This table covers elastic constant C12, density of states near the Fermi level, shear modulus and elastic constant C11 for 10 elemental crystals. The numbers come from calculations. They were run in GPAW 26.7.0 with revPBE.

```
crystal	structure	C12 (GPa)	DOS within 0.2 eV of the Fermi level (states/eV per atom)	shear modulus (GPa)	C11 (GPa)
Ir	fcc	222	0.95	217	569
W	bcc	194	0.46	148	504
Mo	bcc	153	0.64	117	446
Pt	fcc	205	1.92	55	287
Ta	bcc	155	1.37	65	256
Nb	bcc	129	1.57	27	236
Cu	fcc	110	0.31	47	159
Au	fcc	119	0.30	18	140
Ti	fcc	92	1.77	37	130
Sn	diamond	24	0.08	20	53
```

The shear modulus and the elastic constant C11 tend to rise together. A higher shear modulus usually comes with a higher elastic constant C11. Some crystals may not follow. An exception is Ta compared with Pt. Its shear modulus is higher: 65 GPa versus 55 GPa. Its elastic constant C11 is lower: 256 GPa versus 287 GPa. Ir has the highest shear modulus in the table, at 217 GPa. Au has the lowest, at 18 GPa.